## Crystals of space group Im-3m that contain oxygen: lattice parameter a and Young's modulus

The table lists the lattice parameter a and Young's modulus of 8 crystals of space group Im-3m that contain oxygen, calculated with MACE-MPA-0 in MACE 0.3.16.

| crystal | a (Å) | Young's modulus (GPa) |
|---|---|---|
| Ca12Si3SnO4 | 9.591 | 92.76 |
| Ca12SiSn3O4 | 9.692 | 105.24 |
| Ba4HfNb3O12 | 8.339 | 191.02 |
| Ba4TiSn3O12 | 8.287 | 215.35 |
| Ba4Hf3NbO12 | 8.389 | 228.38 |
| Ba3SrHf4O12 | 8.378 | 233.77 |
| MoTe3O12 | 7.642 | 242.13 |
| Re3MoO12 | 7.615 | 279.05 |

Re3MoO12 has the highest Young's modulus in the table, 279.05 GPa, and Ca12Si3SnO4 has the lowest, 92.76 GPa. Crystals with a higher Young's modulus mostly have a smaller lattice parameter a.

Ba4Hf3NbO12 and Ba4HfNb3O12 break the pattern. The Young's modulus is 228.38 GPa for Ba4Hf3NbO12 and 191.02 GPa for Ba4HfNb3O12, yet the lattice parameter a of Ba4Hf3NbO12, 8.389 Å, is larger than the 8.339 Å of Ba4HfNb3O12. On average, the Young's modulus is 137.78 GPa for the 3 crystals that contain tin and 234.87 GPa for the rest.